Calculated density of states near the Fermi level, surface energy, work function and mean nearest-neighbour distance of films that contain carbon

Below are 10 films that contain carbon with their density of states near the Fermi level, surface energy, work function and mean nearest-neighbour distance, all computed with PBEsol using the unnamed plane-wave code.

```
crystal	crystal structure	film	DOS within 0.2 eV of the Fermi level (states/eV per atom)	surface energy (J/m²)	work function (eV)	mean nearest-neighbour distance (Å)
Si3C(11-20)	R3m	16.5 Å	0.225	0.8	4.740	2.0020
Hf6C5(110)	C2/m	14.0 Å	0.359	3.0	2.910	2.1894
MoSiC2(11-20)	P3m1	9.3 Å	0.391	2.2	4.602	1.8907
NbC(110)	rock salt	9.4 Å	0.417	3.4	3.866	2.1584
ScIn3C3(11-20)	P-6m2	3.8 Å	0.491	0.5	4.045	2.1798
ZrCoBC(100)	P4/nmm	8.4 Å	0.526	3.1	4.364	1.8180
TaV2MoC4(010)	C2/m	7.5 Å	0.595	3.3	4.483	2.0463
Ta2AlC(11-20)	P6_3/mmc	7.7 Å	0.681	3.1	3.828	2.2794
Ti2GaC(11-20)	P6_3/mmc	6.1 Å	0.749	2.6	3.252	2.1731
TaNbC(11-20)	P3m1	4.7 Å	0.805	3.5	3.578	2.0921
```

Sorting by work function roughly reverses the order by mean nearest-neighbour distance, with smaller mean nearest-neighbour distances mostly among crystals of larger work function. Not every pair fits. Although the work function of ScIn3C3(11-20) is larger than that of TaNbC(11-20) (4.045 eV, 3.578 eV), its mean nearest-neighbour distance, 2.1798 Å, is larger than the 2.0921 Å of TaNbC(11-20).